Table of band gap on the k-point mesh, maximum atomic spin moment and volume per atom for crystals of space group Cmcm

The table lists the band gap on the k-point mesh, maximum atomic spin moment and volume per atom of 13 crystals of space group Cmcm, calculated with PBE+U in VASP. Gaps under 0.1 eV are given as zero. The mean atomic mass is not a computed result. It follows from the chemical formula.

```
crystal      gap on the k-point mesh (eV)  max. spin moment of an atom (μB)  volume per atom (Å³)  mean atomic mass (u)
KZrCoF7                               3.3                              2.80                 14.66                 32.22
Cs2KMn2O4                             0.0                              3.69                 22.19                 53.20
GdGa10Ni2                             0.0                              6.93                 16.76                 74.76
Gd2Mo4Si3C3                           0.0                              6.89                 14.42                 68.22
SrCrSi2O7                             0.9                              2.16                 12.85                 27.98
Mn2CdO5                               0.0                              3.38                 12.40                 37.79
GdAlOs2C                              0.0                              6.90                 16.22                115.34
CaVAgO4                               2.1                              0.00                 14.51                 37.56
MnCrO3F2                              0.3                              4.60                 13.28                 27.56
MnTlSnF7                              3.2                              4.68                 15.62                 51.10
EuNi5AsP2                             0.0                              6.70                 14.04                 64.70
CsGd2CuS4                             1.1                              6.86                 25.23                 79.90
EuZn2In2Pd                            0.0                              6.74                 22.35                103.13
```

At the two ends of the range in maximum atomic spin moment stand GdGa10Ni2, with 6.93 μB, and CaVAgO4, with 0.00 μB. A larger maximum atomic spin moment generally goes with a higher mean atomic mass. MnCrO3F2 and CaVAgO4 depart from this. MnCrO3F2 has the larger maximum atomic spin moment (4.60 μB against 0.00 μB), yet its mean atomic mass is lower (27.56 u against 37.56 u). With almost equal maximum atomic spin moments, 6.90 μB for GdAlOs2C and 6.86 μB for CsGd2CuS4, the two crystals still differ markedly in mean atomic mass: 115.34 u against 79.90 u. The 5 crystals that contain oxygen have a mean maximum atomic spin moment of 2.77 μB, against 6.06 μB for the others.